Computed elastic constant C11 and longitudinal speed of sound across crystals of three elements

We calculate elastic constant C11 and longitudinal speed of sound for 13 crystals of three elements with PET-OMat-S, using UPET 0.3.1, and list them below.

```
crystal,C11 (GPa),longitudinal speed of sound (km/s)
Pb5TeSe4 (R-3m),71.36,3.03
Mg2HgAs2 (P3m1),81.83,3.48
CoCuSn4 (P4/mmm),92.02,3.47
AlInP2 (P3m1),121.15,5.76
Al2NiAg (Heusler),148.04,5.19
CoNi2Ge6 (I4/mmm),158.73,4.68
Ti5Al10Mo (P4mm),163.90,7.17
FeNi3S8 (R-3),199.29,6.47
CoNiCu2 (P3m1),277.08,5.32
FeCoNi2 (R-3m),309.99,5.72
Sc3InN4 (P4/mmm),376.94,8.09
ZrHfN2 (P4/mmm),413.17,6.37
ZrWN2 (P-6),439.70,6.65
```

The highest elastic constant C11 belongs to ZrWN2 (439.70 GPa), the lowest to Pb5TeSe4 (71.36 GPa). Crystals with a higher longitudinal speed of sound tend to have a higher elastic constant C11 as well. Compare Ti5Al10Mo with FeCoNi2: the longitudinal speed of sound of Ti5Al10Mo is higher at 7.17 km/s (against 5.72 km/s), but its elastic constant C11 of 163.90 GPa is lower than the 309.99 GPa of FeCoNi2. Compare FeNi3S8 and ZrHfN2. Their longitudinal speeds of sound nearly match at 6.47 km/s and 6.37 km/s, while their elastic constants C11 stand clearly apart at 199.29 GPa and 413.17 GPa.